Young's modulus, mean nearest-neighbour distance and bulk modulus of crystals that contain tin

The table lists the Young's modulus, mean nearest-neighbour distance and bulk modulus of 9 crystals that contain tin. All values were calculated with PET-OMat-S in UPET.

```
crystal                    Young's modulus (GPa)  mean nearest-neighbour distance (Å)  bulk modulus (GPa)
Sn3As4 (P6_3/m)                             24.0                                 2.68                  27
GeSn2Pb (I2_12_12_1)                        45.1                                 2.79                  35
Y2InPdSn4 (P4/mmm)                          51.6                                 3.17                  65
Cu5Au3Sn8 (Pm)                              69.1                                 2.65                  73
Zr6GaSn (P-6m2)                            107.5                                 3.08                  96
Zr3Ta3Sn4 (Amm2)                           120.4                                 2.86                 127
BaSnO3 (cubic perovskite)                  215.1                                 2.27                 133
K2WSnO6 (Fm-3m)                            240.3                                 2.15                 154
Fe6GeSnC2 (P4/mmm)                         277.7                                 2.04                 201
```

Each crystal has the same rank by Young's modulus as by bulk modulus. The bulk modulus is highest for Fe6GeSnC2 (201 GPa) and lowest for Sn3As4 (27 GPa).